We report here the Poisson's ratio and band gap of 17 crystals that contain tellurium, as calculated at the PBEsol level in the unnamed code.

```
crystal              Poisson's ratio  band gap (eV)
Hg3Te2S (P3m1)                0.3648           0.00
Mg4TeSe2S (P3m1)              0.3621           1.54
Ga2Ag2TeSe3 (Fmm2)            0.3583           0.00
Mg6TeSeS4 (P3m1)              0.3581           1.16
MgZnCd2TeS3 (Pm)              0.3542           1.12
Zn2Cd3Te3S2 (R3m)             0.3472           0.00
ZnTe (rock salt)              0.3392           0.00
Pt4GeTe5 (R-3m)               0.3389           0.00
Mg2Zn2CdTe5 (I-4m2)           0.3341           1.34
CdTe (rock salt)              0.3292           0.00
GaCuTe2 (I4_1/amd)            0.2980           0.00
GaCuTe2 (I-42d)               0.2943           0.34
PdPtTe4 (P-3m1)               0.2846           0.00
Pb2TeSe (Pmmm)                0.2595           0.19
Sn6Te2Se3S (P3m1)             0.2546           0.00
Ca2Mg4TeS5 (C2/m)             0.2363           1.58
Ge4Te2SeS (P2/m)              0.1986           0.00
```

Values of the Poisson's ratio range from 0.1986 for Ge4Te2SeS to 0.3648 for Hg3Te2S. Within this set, the Poisson's ratio does not vary with the band gap in any systematic way.